The maximum zone-centre phonon frequency without LO shift, electronic permittivity, elastic constant C33 and elastic constant C13 of 11 crystals that contain yttrium were computed with PBEsol in VASP 6.6.1. The table collects the results.

```
crystal           max. phonon at Γ, no LO shift (cm⁻¹)  electronic relative permittivity  C33 (GPa)  C13 (GPa)
YAsO4 (I4_1/amd)                                   863                               3.6      318.5      93.41
YAl3O6 (R-3)                                       690                               3.3      320.2      73.71
YAlInN3 (P3m1)                                     627                               8.4      381.3      98.33
YGaInN3 (P3m1)                                     588                               9.8      343.0      97.49
LuYO3 (P-3m1)                                      558                               4.4      193.5     107.90
YPS4 (I-4)                                         537                               7.3       36.3      20.15
YInN2 (I4_1/amd)                                   494                               9.4      315.2     124.47
YAlP2 (P3m1)                                       401                               9.0      105.3      52.55
RbYS2 (R-3m)                                       269                               5.0       83.5      26.37
LiYSe2 (R-3m)                                      268                               7.2       68.8      23.35
YAgSe2 (P3m1)                                      209                               8.6       87.4      46.99
```

At 863 cm⁻¹, the maximum zone-centre phonon frequency without LO shift of YAsO4 is the highest in the set. The maximum zone-centre phonon frequency without LO shift of YAgSe2 is the lowest, at 209 cm⁻¹. In general, a higher elastic constant C33 goes with a higher maximum zone-centre phonon frequency without LO shift, with some exceptions. Compare YAgSe2 and YPS4. The elastic constant C33 is 87.4 GPa for YAgSe2 and 36.3 GPa for YPS4. The maximum zone-centre phonon frequency without LO shift of YAgSe2, 209 cm⁻¹, is nevertheless lower than that of YPS4, 537 cm⁻¹. YAlInN3 and YAsO4 likewise depart from the trend. Of the two, YAlInN3 has the higher elastic constant C33 (381.3 GPa and 318.5 GPa). The maximum zone-centre phonon frequency without LO shift of YAlInN3 (627 cm⁻¹) is nonetheless lower than that of YAsO4 (863 cm⁻¹).